## Calculated effective electron mass, volume per atom and formation energy of crystals of four elements

Below are the effective electron mass, volume per atom and formation energy of 10 crystals of four elements. The values come from PBEsol calculations done in Quantum ESPRESSO 7.5, not from measurement.

```
crystal,structure,electron mass (mₑ),volume per atom (Å³),formation energy (eV/atom)
Zn5CdTe3Se3,P31m,0.08,26.01,-0.4939
LiCr4BiO8,I-4m2,0.82,11.08,-1.8623
Sc2AlInN4,R3m,0.43,10.79,-1.2745
YAl2GaO6,R32,0.36,9.71,-2.8485
Zr2HfSi3N8,Pm,1.11,13.08,-1.1621
Ca4SbAsO,I4mm,0.23,23.64,-1.7219
Mg4TeSe2S,Cm,0.19,26.76,-1.1486
AlGa7As5P3,Pm,0.07,21.71,-0.3574
Al3Ga2P4N,Imm2,0.43,18.00,-0.4988
RbKTc2O8,I-4,2.48,17.66,-1.7630
```

The largest volume per atom belongs to Mg4TeSe2S, at 26.76 Å³. The smallest belongs to YAl2GaO6, at 9.71 Å³. The formation energy and the volume per atom broadly follow each other in this table: where one is higher, the other is mostly larger. Against the tendency, the volume per atom of AlGa7As5P3 is smaller than that of Mg4TeSe2S (21.71 Å³ against 26.76 Å³), even though AlGa7As5P3 has the higher formation energy (-0.3574 eV/atom against -1.1486 eV/atom). The tendency also fails for Sc2AlInN4 and RbKTc2O8. Although the formation energy of Sc2AlInN4 (-1.2745 eV/atom) is higher than that of RbKTc2O8 (-1.7630 eV/atom), the volume per atom of Sc2AlInN4 (10.79 Å³) is smaller than that of RbKTc2O8 (17.66 Å³). The mean volume per atom is 13.96 Å³ among the 3 crystals that contain nitrogen and 19.51 Å³ among all others.